### Computed maximum gap near the Fermi level and defect formation energy for silver vacancies

The table below lists the maximum gap near the Fermi level and defect formation energy of 13 silver vacancies, calculated at the r2SCAN level with VASP.

| crystal | crystal structure | defect | max. gap near the Fermi level (eV) | defect formation energy (eV) |
|---|---|---|---|---|
| AgBr | rock salt | Ag vacancy, cell of 31 atoms | 1.38 | −0.5 |
| CuAgBr2 | P-4m2 | Ag vacancy, cell of 31 atoms | 1.10 | −0.2 |
| AgInTe2 | P-4m2 | Ag vacancy, cell of 31 atoms | 0.40 | 0.6 |
| Ga2Ag2Te3S | C2 | Ag vacancy, cell of 31 atoms | 1.06 | 0.8 |
| AlGaAg2Te4 | I-4 | Ag vacancy (site 2 of 2), cell of 31 atoms | 1.29 | 0.8 |
| Ag5PS4Cl2 | Amm2 | Ag vacancy (3-fold site), cell of 35 atoms | 1.96 | 1.0 |
| InAgSe2 | I-42d | Ag vacancy, cell of 31 atoms | 0.63 | 1.0 |
| CuAgPO4 | P2_1/c | Ag vacancy, cell of 27 atoms | 2.44 | 1.0 |
| AgGaS2 | I-42d | Ag vacancy, cell of 31 atoms | 1.71 | 1.2 |
| InAgGeSe4 | I-4 | Ag vacancy, cell of 34 atoms | 1.43 | 1.3 |
| BaAg2O2 | I4_1/amd | Ag vacancy, cell of 29 atoms | 2.26 | 1.4 |
| AlAgO2 | R-3m | Ag vacancy, cell of 27 atoms | 2.02 | 1.5 |
| Ag2ReTcO8 | I-4 | Ag vacancy (site 1 of 2), cell of 23 atoms | 2.09 | 1.9 |

The highest defect formation energy in the table is found for the Ag vacancy in Ag2ReTcO8, at 1.9 eV, and the lowest for the Ag vacancy in AgBr, at −0.5 eV. Across the table, the maximum gap near the Fermi level generally follows the defect formation energy: where the defect formation energy is higher, the maximum gap near the Fermi level is usually larger too.

This trend does not hold for every pair, however. Of the Ag vacancy in InAgSe2 and the Ag vacancy in AgBr, the Ag vacancy in InAgSe2 has the higher defect formation energy (1.0 eV against −0.5 eV), yet its maximum gap near the Fermi level (0.63 eV) is smaller than that of the Ag vacancy in AgBr (1.38 eV). An additional exception appears for the Ag vacancy in InAgGeSe4 and the Ag vacancy in CuAgPO4, where the higher defect formation energy belongs to the Ag vacancy in InAgGeSe4 (1.3 eV, as opposed to 1.0 eV) even though the maximum gap near the Fermi level of the Ag vacancy in InAgGeSe4 is smaller (1.43 eV compared with 2.44 eV). For the 4 crystals that contain oxygen, the mean defect formation energy amounts to 1.4 eV, whereas the other crystals have a mean of 0.7 eV. The defects considered here are neutral, with energies given for atoms exchanged with the pure elements.